This table holds calculated ionisation energy, band gap and electron affinity of 8 films with (110) faces that contain nitrogen. Method: HSE06@PBE, program: GPAW 26.7.0. All geometries come from an earlier relaxation with LDA.

```
crystal         crystal structure                     film  ionisation energy (eV)  band gap (eV)  electron affinity (eV)
Si6AsN5O3(110)                  –  14 Å, As at the surface                    5.96           1.54                   4.415
Si6SbN5O3(110)                  –  14 Å, Sb at the surface                    5.34           1.23                   4.113
GaN(110)                        –   8 Å, Ga at the surface                    6.59           2.87                   3.714
Si6PN5O3(110)                   –   14 Å, P at the surface                    6.42           2.92                   3.498
Al2Ga3N5(110)                   –   8 Å, Al at the surface                    6.22           2.94                   3.282
AlN(110)              zinc blende                    9.2 Å                    6.58           3.99                   2.583
Si2N2O(110)                     –   14 Å, N at the surface                    7.68           5.28                   2.393
LiSi2N3(110)               Cmc2_1                    9.1 Å                    6.42           5.00                   1.420
```

Si2N2O(110) has the largest band gap in the table, 5.28 eV, and Si6SbN5O3(110) the smallest, 1.23 eV. The electron affinity and the band gap tend to move in opposite directions: a larger electron affinity mostly comes with a smaller band gap. The trend fails for Si6AsN5O3(110) against Si6SbN5O3(110). Electron affinity: 4.415 eV and 4.113 eV. Band gap: 1.54 eV and 1.23 eV. So Si6AsN5O3(110) has the larger electron affinity, yet its band gap is larger.